# Band gap and surface energy of films with (11-20) faces

For each of 7 films with (11-20) faces the table gives band gap and surface energy from PBEsol calculations run in GPAW 26.7.0.

```
crystal,crystal structure,film,band gap (eV),surface energy (J/m²)
Zn2CdTe2Se(11-20),P3m1,6.4 Å,1.690,0.28
AlAs(11-20),NiAs type,3.7 Å,0.000,0.38
LiScS2(11-20),P-6m2,4.3 Å,1.918,0.45
SrLa(11-20),WC type,15.4 Å,0.000,0.57
CaIn2(11-20),P6_3/mmc,9.7 Å,0.000,0.90
NaLaO2(11-20),R-3m,5.5 Å,1.850,1.20
Zr2Hf2CN3(11-20),P-3m1,7.9 Å,0.000,3.05
```

No pattern connecting surface energy and band gap emerges from this table. Of all entries, Zr2Hf2CN3(11-20) reaches the highest surface energy, 3.05 J/m², while Zn2CdTe2Se(11-20) has the lowest surface energy, 0.28 J/m².